For 14 crystals of four elements we calculated formation energy, volume per atom and density of states near the Fermi level with PBEsol, using VASP, and collected the results in the table.

```
crystal	structure	formation energy (eV/atom)	volume per atom (Å³)	DOS within 0.2 eV of the Fermi level (states/eV per atom)
Cs2InTlCl6	P4/mmm	-1.427	32.3	0.2
Al2Sb2AsP3	P3m1	-0.013	25.0	0.4
LuPb2AsS6	P4/mmm	-0.373	23.9	0.7
AlIn3Sb2N2	Pmm2	0.046	21.9	0.4
SrCuAuGe2	I-4m2	-0.460	19.5	0.3
KMnFeAs2	Cmme	-0.306	19.1	0.6
ZrHf3Si2Ge2	Pm	-0.837	17.3	0.3
ZrTi2VSi4	Cmmm	-0.548	14.7	0.6
PdRu3SiGe3	Pm	-0.406	14.5	0.5
Ti2CoPdSi4	Pm	-0.544	14.3	0.4
BaSrNb2O6	Fm-3m	-2.992	13.2	0.2
TiNbPb2O6	I4mm	-2.272	12.6	0.3
Sr2VReO6	Fm-3m	-2.529	11.7	0.4
ZrHfTi2N4	I4/mmm	-1.908	10.6	0.4
```

Crystals with a higher formation energy mostly have a larger volume per atom as well. The tendency does not hold for KMnFeAs2 and Cs2InTlCl6. The formation energy of KMnFeAs2 is higher, at -0.306 eV/atom against -1.427 eV/atom, but its volume per atom is smaller: 19.1 Å³ against 32.3 Å³. Of all entries, AlIn3Sb2N2 has the highest formation energy (0.046 eV/atom) and BaSrNb2O6 the lowest formation energy (-2.992 eV/atom). For the 3 crystals that contain oxygen, the mean formation energy is -2.598 eV/atom. For all other crystals it is -0.616 eV/atom.